Data set on crystals of space group Cm: density and shear modulus

Listed below are 11 crystals of space group Cm and their density and shear modulus, each computed in the unnamed plane-wave code with PBE+D3(BJ).

```
crystal      density (g/cm³)  shear modulus (GPa)
P4Se5S                 4.437                 26.3
Zr2Se3S                5.256                 26.6
Zr3Se5S                5.394                 26.7
Hf3Se5S                7.429                 26.8
HfSeS                  6.938                 26.8
Nb2Br7Cl               4.577                  8.6
Ga2In2TeSe3            5.400                 16.1
ZrHf2TeSeS4            6.035                 24.1
WMoO4                  8.304                 58.9
Ga2SbBr                4.982                 10.7
ZrHf2Se5S              6.751                 26.8
```

When the crystals are compared in pairs, the one with the higher density usually also has the higher shear modulus. A counterexample is Ga2In2TeSe3, whose density (5.400 g/cm³) is higher than that of P4Se5S (4.437 g/cm³) but whose shear modulus (16.1 GPa) is lower than the value for P4Se5S (26.3 GPa). The densities range from 4.437 g/cm³ for P4Se5S to 8.304 g/cm³ for WMoO4. The mean density is 6.788 g/cm³ among the 4 crystals that contain hafnium and 5.479 g/cm³ among those that do not.